**Results for films with (010) faces that contain nitrogen: band gap, surface energy and work function**

Here we report calculated band gap, surface energy and work function for 17 films with (010) faces that contain nitrogen. All values come from PBEsol calculations run in Quantum ESPRESSO 7.5.

| crystal | crystal structure | film | band gap (eV) | surface energy (J/m²) | work function (eV) |
|---|---|---|---|---|---|
| SrVN2(010) | P2_1/c | 3.7 Å | 0.0 | 1.0 | 1.7 |
| Nb2CrCN2(010) | Imm2 | 4.3 Å | 0.0 | 1.3 | 3.6 |
| Zr2Ti2CrN5(010) | Immm | 8.7 Å | 0.0 | 1.4 | 3.0 |
| Zr4CrN5(010) | Immm | 4.5 Å | 0.0 | 1.4 | 2.7 |
| TaNb2CN2(010) | Imm2 | 4.4 Å | 0.0 | 1.5 | 3.3 |
| Ti2VCN2(010) | Immm | 8.3 Å | 0.0 | 1.5 | 3.4 |
| Zr2HfCN2(010) | Imm2 | 6.9 Å | 0.0 | 1.7 | 2.6 |
| HfTi2CN2(010) | Imm2 | 4.3 Å | 0.0 | 1.8 | 2.8 |
| TiMo3CN(010) | Imm2 | 4.2 Å | 0.0 | 2.2 | 4.2 |
| HfTi3N2(010) | Amm2 | 13.9 Å | 0.0 | 2.4 | 3.6 |
| YAl2GaN4(010) | C2/m | 4.6 Å | 0.0 | 2.5 | 4.3 |
| Ti4CN3(010) | C2/m | 6.0 Å | 0.0 | 3.3 | 3.6 |
| TaNb2N3(010) | Amm2 | 8.8 Å | 0.0 | 3.3 | 4.3 |
| Nb3V2N5(010) | Amm2 | 21.4 Å | 0.0 | 3.4 | 4.0 |
| Ta2NbN3(010) | Amm2 | 4.4 Å | 0.0 | 3.4 | 4.1 |
| Ta2NbCN2(010) | Amm2 | 18.3 Å | 0.0 | 3.6 | 4.5 |
| Ta3CN2(010) | Amm2 | 4.5 Å | 0.0 | 3.8 | 4.7 |

Crystals with a larger work function mostly show a higher surface energy too, although not every pair need follow this. Compare Nb2CrCN2(010) and Zr2HfCN2(010). Nb2CrCN2(010) has the larger work function, 3.6 eV against 2.6 eV, yet the surface energy of Nb2CrCN2(010), at 1.3 J/m², is lower than the 1.7 J/m² of Zr2HfCN2(010). TiMo3CN(010) and Ti4CN3(010) form a further exception. At 4.2 eV, TiMo3CN(010) has a larger work function than Ti4CN3(010), which reaches 3.6 eV. Its surface energy, however, is lower than that of Ti4CN3(010), with 2.2 J/m² against 3.3 J/m². The surface energy is highest for Ta3CN2(010) (3.8 J/m²) and lowest for SrVN2(010) (1.0 J/m²). The mean surface energy is 1.4 J/m² among the 3 entries that contain chromium and 2.5 J/m² among those that do not.